The table lists the surface energy and mean nearest-neighbour distance of 18 films with (100) faces, as calculated with PET-OMat-S in UPET.

| crystal | crystal structure | film | surface energy (J/m²) | mean nearest-neighbour distance (Å) |
|---|---|---|---|---|
| Fe2Ru(100) | Fmmm | 7.2 Å | 2.52 | 2.3917 |
| NbNi3(100) | I4/mmm | 3.6 Å | 2.42 | 2.4599 |
| ZrHfC(100) | Pmn2_1 | 10.0 Å | 2.29 | 2.2141 |
| FeCoSi2(100) | P2_1 | 4.4 Å | 2.13 | 2.3170 |
| CaCo2Si2(100) | I4/mmm | 9.6 Å | 1.72 | 2.3975 |
| TaAl2Ni(100) | I-4m2 | 3.8 Å | 1.66 | 2.5252 |
| NiPdGe(100) | P4/nmm | 9.0 Å | 1.44 | 2.4106 |
| MnCoAs(100) | P4/nmm | 9.0 Å | 1.43 | 2.4051 |
| BAsO4(100) | I-4 | 9.0 Å | 1.33 | 1.5185 |
| LaFeSi(100) | P4/nmm | 16.2 Å | 1.20 | 2.4920 |
| TaNbC2(100) | C2/m | 17.8 Å | 1.15 | 2.1924 |
| YOF(100) | P4/nmm | 9.5 Å | 1.01 | 2.2469 |
| Ga2AsP(100) | C2/m | 13.1 Å | 0.83 | 2.3955 |
| SrNiCuAs2(100) | I-4m2 | 6.2 Å | 0.80 | 2.5222 |
| SiO2(100) | Pna2_1 | 5.1 Å | 0.68 | 1.6290 |
| Al2O3(100) | C2/m | 11.6 Å | 0.62 | 1.7994 |
| GeSe2(100) | Fdd2 | 9.8 Å | 0.25 | 2.3670 |
| MgZn4Te4Se(100) | Imm2 | 4.4 Å | 0.20 | 2.5638 |

Knowing the mean nearest-neighbour distance of a crystal in this table gives no clear indication of its surface energy.